Results for crystals of space group P3m1: mean nearest-neighbour distance and lattice thermal conductivity at 300 K

Below, the mean nearest-neighbour distance and lattice thermal conductivity at 300 K are listed for 9 crystals of space group P3m1. These values were obtained from calculations with PET-OMat-S in UPET.

```
crystal	mean nearest-neighbour distance (Å)	lattice thermal conductivity at 300 K (W/(m K))
SiGe2C3	1.9372	156
Al3Ga2InN6	1.9401	84
Al3GaIn2N6	1.9487	60
Zn3Se2S	2.4248	11
ZnCdSeS	2.4440	10
AlGa2SbAs2	2.5184	17
MgCdHgSe3	2.6492	2
AlGaInSb3	2.7367	10
BaMg2AsP	2.7945	4
```

The highest lattice thermal conductivity at 300 K in the table is found for SiGe2C3 (156 W/(m K)), and the lowest for MgCdHgSe3 (2 W/(m K)). Where the mean nearest-neighbour distance is larger, the lattice thermal conductivity at 300 K is mostly lower. An exception is seen with AlGa2SbAs2 and Zn3Se2S: AlGa2SbAs2 has the larger mean nearest-neighbour distance (2.5184 Å against 2.4248 Å), yet its lattice thermal conductivity at 300 K (17 W/(m K)) is higher than that of Zn3Se2S (11 W/(m K)). A mean lattice thermal conductivity at 300 K of 8 W/(m K) is found for the 3 crystals that contain selenium, compared with 55 W/(m K) for the rest.